Calculated mean nearest-neighbour distance, Fermi velocity and density of states near the Fermi level for crystals of space group Pm-3m

For 6 crystals of space group Pm-3m, the mean nearest-neighbour distance, Fermi velocity and density of states near the Fermi level were calculated with SCAN using VASP 6.6.1. The values are given below.

```
crystal  mean nearest-neighbour distance (Å)  mean Fermi velocity (×10⁵ m/s)  DOS within 0.2 eV of the Fermi level (states/eV per atom)
Si                                    2.5080                           13.47                                                      0.398
Sn                                    3.0510                           13.77                                                      0.538
Ge                                    2.6775                           14.98                                                      0.447
S                                     2.5708                           15.30                                                      0.442
Se                                    2.8067                           16.45                                                      0.475
Te                                    3.1562                           16.56                                                      0.532
```

Of all entries, Te has the largest mean nearest-neighbour distance, at 3.1562 Å, while Si has the smallest mean nearest-neighbour distance, at 2.5080 Å. Mean nearest-neighbour distance and density of states near the Fermi level follow each other loosely: the crystals with a larger mean nearest-neighbour distance are mostly those with a higher density of states near the Fermi level. An exception is found for Te and Sn: Te has the larger mean nearest-neighbour distance of the two (3.1562 Å against 3.0510 Å), yet its density of states near the Fermi level is lower (0.532 states/eV per atom against 0.538 states/eV per atom).